## Density and elastic constant C12 of crystals that contain aluminium

We calculated the density and elastic constant C12 of 17 crystals that contain aluminium with PET-MAD-S 1.6 in UPET 0.3.1. The results are collected in the table below.

```
crystal,density (g/cm³),C12 (GPa)
HfAl (P4/mmm),9.27,64.8
TaAlCN (P3m1),7.77,97.2
Zr10AlGaSb6 (P-31m),7.53,63.2
Nb4Al2CN (P-3m1),6.56,102.4
AlGa3In2N6 (P3m1),6.06,119.7
NbAl6W (P4/mmm),5.97,139.9
AlGaTlSb3 (P3m1),5.80,29.9
AlInBiP (R3m),5.57,34.9
AlGaIn4Sb6 (P3m1),5.39,31.8
AlGaIn4As6 (P3m1),5.24,43.6
GaAlSb2 (P-4m2),4.83,20.3
AlSbPN (R3m),4.30,102.8
Al3In2As2P3 (R3m),3.91,44.6
ScAl2BAs4 (P3m1),3.89,40.1
BaAlCuH6 (F-43m),3.68,71.1
Al3SbPN (P3m1),3.57,65.8
AlN (zinc blende),3.26,141.9
```

Among these crystals, the elastic constant C12 ranges from 20.3 GPa for GaAlSb2 to 141.9 GPa for AlN. For these crystals, the density and the elastic constant C12 are not related in any obvious way. Split the table in two groups. The 6 crystals that contain nitrogen have a mean elastic constant C12 of 105.0 GPa, and all others have a mean of 53.1 GPa.